Each row is one of 18 crystals that contain germanium. The columns give refractive index at 589 nm, band gap and formation energy. Every value was calculated with PBEsol, using VASP. Band gaps calculated with PBEsol are usually smaller than measured ones.

| crystal | structure | refractive index at 589 nm | band gap (eV) | formation energy (eV/atom) |
|---|---|---|---|---|
| Ge2PN3 | P2_1 | 3.89 | 0.7 | 0.21 |
| CdGeP2 | P-4m2 | 3.50 | 0.0 | -0.02 |
| Ge4Te3Se | Pm | 3.94 | 0.3 | -0.12 |
| Fe2CoGe | F-43m | 2.87 | 0.0 | -0.21 |
| MgBe3Ge4P8 | C2 | 4.04 | 0.9 | -0.24 |
| Mg3BeGe4P8 | C2 | 4.08 | 1.0 | -0.25 |
| Fe4Co2SiGe | P-4m2 | 3.15 | 0.0 | -0.32 |
| Zn2Cu4GeSnSe8 | Amm2 | 3.14 | 0.0 | -0.35 |
| NiIrGe2 | Pmc2_1 | 3.55 | 0.0 | -0.37 |
| NiIrGe2 | P2_1/c | 3.86 | 0.0 | -0.37 |
| TiCoGe | P-62m | 3.55 | 0.0 | -0.67 |
| ZnGeO3 | R3c | 2.34 | 1.7 | -1.62 |
| GeO2 | Pbca | 2.18 | 2.0 | -1.73 |
| GeSiO3 | cubic perovskite | 2.91 | 2.4 | -1.87 |
| ZrGeO3 | cubic perovskite | 3.48 | 1.4 | -2.12 |
| SrGeO3 | cubic perovskite | 2.18 | 0.2 | -2.35 |
| Sr2SiGeO6 | Pmma | 2.21 | 1.0 | -2.63 |
| Sr2SiGeO6 | P4/mmm | 2.23 | 1.2 | -2.63 |

Of the crystals listed, 3 contain strontium. On average, their refractive index at 589 nm is 2.21. For the others it is 3.37. Sorting by formation energy roughly sorts by refractive index at 589 nm too. The crystals with a higher formation energy mostly show a higher refractive index at 589 nm. Fe2CoGe goes against this trend. Its formation energy is higher than that of TiCoGe, -0.21 eV/atom against -0.67 eV/atom. Yet its refractive index at 589 nm is lower, 2.87 against 3.55.